Computed lattice parameter a and formation energy of selected crystals of space group P2/m that contain selenium

Using the unnamed code at the PBEsol level, we calculated the lattice parameter a and formation energy of 8 crystals of space group P2/m that contain selenium. The values are listed below. Note the mean atomic mass column: it comes straight from the formula rather than from the calculations.

| crystal | a (Å) | formation energy (eV/atom) | mean atomic mass (u) |
|---|---|---|---|
| ZrWTe2Se2 | 6.160 | -0.56 | 114.7 |
| TaNbSe5 | 5.106 | -0.38 | 95.5 |
| TaVSe5 | 4.901 | -0.32 | 89.5 |
| ZrTaTe2Se2 | 6.338 | -0.82 | 114.2 |
| ZrNbTe2Se2 | 6.316 | -0.84 | 99.5 |
| Li2YSbSe4 | 6.790 | -1.18 | 67.6 |
| CrMoSe2C2 | 5.020 | 0.57 | 55.0 |
| ZrHf3Se8 | 6.602 | -1.19 | 104.9 |

Of the crystals in the table, CrMoSe2C2 has the highest formation energy (0.57 eV/atom) and ZrHf3Se8 the lowest formation energy (-1.19 eV/atom). If the crystals are compared in pairs, the one with the larger lattice parameter a usually has the lower formation energy.

ZrTaTe2Se2 and ZrNbTe2Se2 go against this tendency. The lattice parameter a is larger for ZrTaTe2Se2 (6.338 Å) than for ZrNbTe2Se2 (6.316 Å), whereas the formation energy of ZrTaTe2Se2, -0.82 eV/atom, is higher than that of ZrNbTe2Se2, -0.84 eV/atom. The 4 crystals that contain zirconium have a mean formation energy of -0.85 eV/atom, compared with -0.33 eV/atom for the others.